For 13 crystals of space group P31m that contain phosphorus I give here the formation energy, density and lattice parameter a. The values come from my own calculations with PBE, run in CP2K 2026.2. The column of mean atomic mass needs no calculation, since the formula fixes it.

| crystal | formation energy (eV/atom) | density (g/cm³) | mean atomic mass (u) | a (Å) |
|---|---|---|---|---|
| B6AsP2N3 | −0.1336 | 3.67 | 20.31 | 5.083 |
| B6As2PN3 | 0.0190 | 4.18 | 23.97 | 5.151 |
| B6SbP2N3 | 0.1329 | 4.07 | 24.22 | 5.209 |
| B6Sb2PN3 | 0.5091 | 4.77 | 31.78 | 5.418 |
| Al5GaP6 | −0.6389 | 2.58 | 32.54 | 6.737 |
| Al3Ga2InP6 | −0.5095 | 3.31 | 43.42 | 6.825 |
| B6Sb3AsP2 | 0.2012 | 5.07 | 47.25 | 6.071 |
| Al6SbAs3P2 | −0.4859 | 3.34 | 47.53 | 7.016 |
| Al6Sb3As2P | −0.3142 | 3.72 | 59.00 | 7.265 |
| Ga5InAs3P3 | −0.3440 | 4.63 | 65.09 | 6.975 |
| AlGa2In3As3P3 | −0.2880 | 4.54 | 69.05 | 7.145 |
| GaIn5P6 | −0.2940 | 4.47 | 69.14 | 7.212 |
| GaIn5As3P3 | −0.2475 | 4.89 | 80.13 | 7.346 |

The largest lattice parameter a in the table belongs to GaIn5As3P3 (7.346 Å), the smallest to B6AsP2N3 (5.083 Å). I see a general tendency for the lattice parameter a to be larger in crystals whose mean atomic mass is higher. AlGa2In3As3P3 has a higher mean atomic mass than Al6Sb3As2P (69.05 u against 59.00 u), yet its lattice parameter a is smaller: 7.145 Å against 7.265 Å. Among the crystals that contain nitrogen, 4 in all, the lattice parameter a averages 5.215 Å. The remaining crystals average 6.955 Å.

Volumes from PBE are usually a little above the measured values, so the densities are a little too low.